# Boron-doped crystals that contain oxygen: distance to the site's neighbours, change in volume per atom and substitution energy

The distance to the site's neighbours, change in volume per atom and substitution energy given here for 14 boron-doped crystals that contain oxygen are computed values. They come from PBEsol calculations carried out with VASP.

```
crystal,crystal structure,defect,mean distance to neighbours (Å),change in volume (%),substitution energy (eV)
MnGeO3,R-3,"B-doped, cell of 40 atoms",2.12,-2.2,-0.6
WGe2SnO8,Cmm2,"B-doped, cell of 24 atoms",2.03,1.8,-0.4
GeO2,P3_121,"B-doped, cell of 27 atoms",1.47,-4.8,0.7
BeTeO4,I-4,"B-doped, cell of 30 atoms",1.48,-2.8,0.9
MgZnO2,Amm2,"B-doped, cell of 24 atoms",1.97,2.0,1.5
Mg2GeO4,spinel,"B-doped, cell of 56 atoms",1.54,-1.8,2.3
SnO2,P4_2/mnm,"B-doped, cell of 24 atoms",2.09,-1.1,2.7
Si2N2O,Cmc2_1,"B-doped, cell of 30 atoms",1.55,-2.5,3.0
LiAgOs2O6,R32,"B-doped, cell of 40 atoms",2.07,1.3,3.5
Si2GeSnO8,P1,"B-doped, cell of 24 atoms",1.46,-7.5,3.7
CaSiO3,P-1,"B-doped, cell of 30 atoms",1.47,-2.4,3.8
HfSi2SnO8,I-4m2,"B-doped, cell of 36 atoms",1.49,-1.3,3.8
Si3GeO8,P2/m,"B-doped, cell of 48 atoms",1.93,0.6,5.4
Zr3O,R-3c,"B-doped, cell of 32 atoms",2.32,1.3,5.5
```

The change in volume per atom generally increases with the distance to the site's neighbours. This holds for most, though not necessarily all, of the crystals. The trend does not hold for B-doped MnGeO3 and B-doped MgZnO2. B-doped MnGeO3 has a larger distance to the site's neighbours than B-doped MgZnO2 (2.12 Å and 1.97 Å). Its change in volume per atom of -2.2 % is still smaller than the 2.0 % of B-doped MgZnO2.

All defects are neutral. Their energies refer to atoms exchanged with the pure elements.